# Calculated maximum atomic spin moments of crystals with the spinel structure

Using Quantum ESPRESSO 7.5, PBEsol calculations were carried out for 13 crystals with the spinel structure. The table holds their calculated maximum atomic spin moments. The calculations used structures relaxed beforehand with PBE. The mean atomic masses were derived from the formulas alone.

```
crystal   mean atomic mass (u)  max. spin moment of an atom (μB)
Mn2ZnTe4                    98                             3.797
ZnCr2S4                     43                             2.701
FeAl2O4                     25                             3.156
MgV2O4                      27                             1.484
Al2CoO4                     25                             2.351
MnCr2O4                     32                             3.786
Cr2FeO4                     32                             3.134
Mn2ZnSe4                    70                             3.709
Cr2HgS4                     62                             2.727
ZnCr2O4                     33                             2.445
Cr2FeS4                     41                             3.030
Cr2CdS4                     49                             2.740
MnAl2O4                     25                             3.861
```

Sorting by the mean atomic mass did not bring the maximum atomic spin moment into any clear order here.